**Maximum atomic spin moment and density of states near the Fermi level for a set of crystals of three elements**

Here we collect calculated values of the maximum atomic spin moment and density of states near the Fermi level for 11 crystals of three elements. Every value comes from LDA calculations run in VASP. Note for reference: the atomic positions and cells were relaxed with PBE before these calculations were run.

```
crystal  structure  max. spin moment of an atom (μB)  DOS within 0.2 eV of the Fermi level (states/eV per atom)
MnCrS2        Imm2                               3.4                                                       0.86
FeBC        P6_3mc                               2.2                                                       0.60
VCrN2       P4/mmm                               2.0                                                       0.79
MnGaGe      P4/nmm                               1.8                                                       0.72
CsMn2P2     I4/mmm                               1.7                                                       0.77
Al2FeB6       R-3m                               1.7                                                       0.18
FeCoB2       I-4m2                               1.5                                                       0.61
LaCrGe3   P6_3/mmc                               1.4                                                       0.39
TiFe2Mo     P4/mmm                               1.0                                                       1.01
HfVGa4        Pmmm                               0.6                                                       0.59
CaIrO3        Cmcm                               0.0                                                       0.74
```

For the maximum atomic spin moment, the extremes are MnCrS2 (3.4 μB) and CaIrO3 (0.0 μB), the former being the largest and the latter the smallest. Sorting the crystals by maximum atomic spin moment does not bring any clear order to the density of states near the Fermi level. The mean maximum atomic spin moment is 2.3 μB among the 3 crystals that contain manganese and 1.3 μB among those that do not.